The Debye temperature, Poisson's ratio and mean nearest-neighbour distance given here for 8 crystals of space group Cm are calculated values (MACE-MPA-0, MACE).

```
crystal        elastic Debye temperature (K)  Poisson's ratio  mean nearest-neighbour distance (Å)
CaMg3Se4                               212.4             0.38                               2.6247
AlGaIn2AsP3                            326.9             0.30                               2.4575
Al2Ga4SbAs2P3                          342.4             0.29                               2.4269
LaLu3Y2O9                              372.4             0.32                               2.2294
Si5Ge3C2                               398.8             0.33                               2.1058
Ta3NbC5                                527.3             0.24                               2.1784
ZrHfTa2Nb2N6                           566.7             0.28                               2.2035
Al3GaIn2N6                             588.0             0.27                               1.9477
```

A higher Poisson's ratio is mostly accompanied by a lower Debye temperature in this table. Si5Ge3C2 and AlGaIn2AsP3 do not follow this trend. Si5Ge3C2 has the higher Poisson's ratio (0.33 against 0.30), but its Debye temperature is higher (398.8 K against 326.9 K).